**Summary of mean nearest-neighbour distance and minimum direct gap for crystals of space group P3m1 that contain oxygen**

This memo collects calculated mean nearest-neighbour distance and minimum direct gap for 13 crystals of space group P3m1 that contain oxygen. The calculations were run with PBE in the unnamed code.

```
crystal     mean nearest-neighbour distance (Å)  minimum direct gap (eV)
MgZn4CdO6                                  2.01                     0.43
MgZn2Sn3O6                                 2.09                     0.78
MgZn2Ge3O6                                 2.00                     0.48
LaY2GaO6                                   2.23                     1.96
LaY2ScO6                                   2.27                     3.87
LaLuY2O6                                   2.31                     4.14
Zn5CdO6                                    2.01                     0.26
SrCeO3                                     2.31                     1.94
MgSn5O6                                    2.16                     1.18
La2Y2Al2O9                                 2.15                     1.95
La2Lu2Y2O9                                 2.32                     3.75
LiGaInCuO4                                 1.89                     0.70
MgZn4SnO6                                  2.02                     0.62
```

The minimum direct gap and the mean nearest-neighbour distance mostly move in the same direction. A crystal with a larger minimum direct gap usually also has a larger mean nearest-neighbour distance. Compare LiGaInCuO4 and MgZn4CdO6: the minimum direct gap is larger for LiGaInCuO4 (0.70 eV as opposed to 0.43 eV), yet the mean nearest-neighbour distance of LiGaInCuO4 is smaller, at 1.89 Å against 2.01 Å. Of the crystals in the table, LaLuY2O6 has the largest minimum direct gap, at 4.14 eV, and Zn5CdO6 has the smallest, at 0.26 eV. Splitting the table by whether the crystals contain lanthanum gives 5 crystals with a mean minimum direct gap of 3.13 eV, and a mean of 0.80 eV for the rest.